Table of elastic constant C12, minimum optical phonon frequency and heat capacity at 300 K for crystals of three elements

This table gives the elastic constant C12, minimum optical phonon frequency and heat capacity at 300 K of 14 crystals of three elements, as obtained from PBEsol calculations carried out in VASP.

```
crystal,C12 (GPa),min. optical phonon at Γ (cm⁻¹),isobaric heat capacity at 300 K (J/(K·mol of atoms))
ZnSiO3 (R-3),163.1,142.90,17
ZrHf3N4 (Pm-3m),106.7,147.81,20
Ga4AsN3 (P-43m),104.7,128.24,20
Rb2PtC2 (P-3m1),18.4,36.80,21
Li2AlPt (F-43m),78.4,210.46,22
Sc3TlB (Pm-3m),37.3,97.84,23
TiFe2Sn (Heusler),129.8,236.07,23
Al3InSb4 (P-4m2),23.0,41.39,23
BaLiAs (P6_3/mmc),16.9,61.94,24
MgTiSe3 (R-3),44.2,63.97,24
SrPd2Si2 (I4/mmm),59.0,104.31,24
In4Sb3As (P-43m),36.1,38.36,24
LuZnSn (half-Heusler),43.5,132.02,25
TiTaNb2 (Heusler),146.7,126.84,26
```

Of all entries, TiFe2Sn shows the highest minimum optical phonon frequency, at 236.07 cm⁻¹, while Rb2PtC2 shows the lowest minimum optical phonon frequency, at 36.80 cm⁻¹. Looking down the table, one sees that the minimum optical phonon frequency mostly follows the elastic constant C12: crystals with a higher elastic constant C12 usually have a higher minimum optical phonon frequency. The trend does not hold for TiTaNb2 and Li2AlPt. Although TiTaNb2 has the higher elastic constant C12 of the two (146.7 GPa against 78.4 GPa), its minimum optical phonon frequency is lower than that of Li2AlPt (126.84 cm⁻¹ against 210.46 cm⁻¹).